### A table of density and volume per atom for crystals of space group P-6m2

For 10 crystals of space group P-6m2, the density and volume per atom were calculated with PBE using VASP 6.6.1, and the results are collected in the following table. The mean atomic mass in the table is not a result of the calculations but follows from the formula.

```
crystal    mean atomic mass (u)  density (g/cm³)  volume per atom (Å³)
K3LuN2                    53.38              4.5                 19.53
MgF3                      20.32              2.8                 12.07
Ru3B5                     44.66              8.0                  9.31
FePt3                    160.27             17.9                 14.87
Sc2SiF2                   31.20              3.4                 15.30
Mg2B3                     16.21              2.2                 12.28
Sr3Bi                    117.96              3.7                 53.24
Rh16H                     96.92             11.9                 13.51
Sc2As3Se3                 68.95              4.6                 25.10
Ta4O                     147.96             10.6                 23.10
```

FePt3 has the highest density in the table, 17.9 g/cm³, and Mg2B3 the lowest density, 2.2 g/cm³. In most cases, a crystal with a higher density also has a higher mean atomic mass. Ru3B5 and Sr3Bi run against this tendency: the density of Ru3B5 is higher (8.0 g/cm³ against 3.7 g/cm³), yet its mean atomic mass is lower (44.66 u against 117.96 u). Density equals mean atomic mass over volume per atom. For Sr3Bi, the volume per atom is 53.24 Å³, compared with 9.31 Å³ for Ru3B5, and this outweighs the heavier atoms, so Sr3Bi is less dense. PBE usually gives volumes slightly larger than measured, and so densities slightly too low.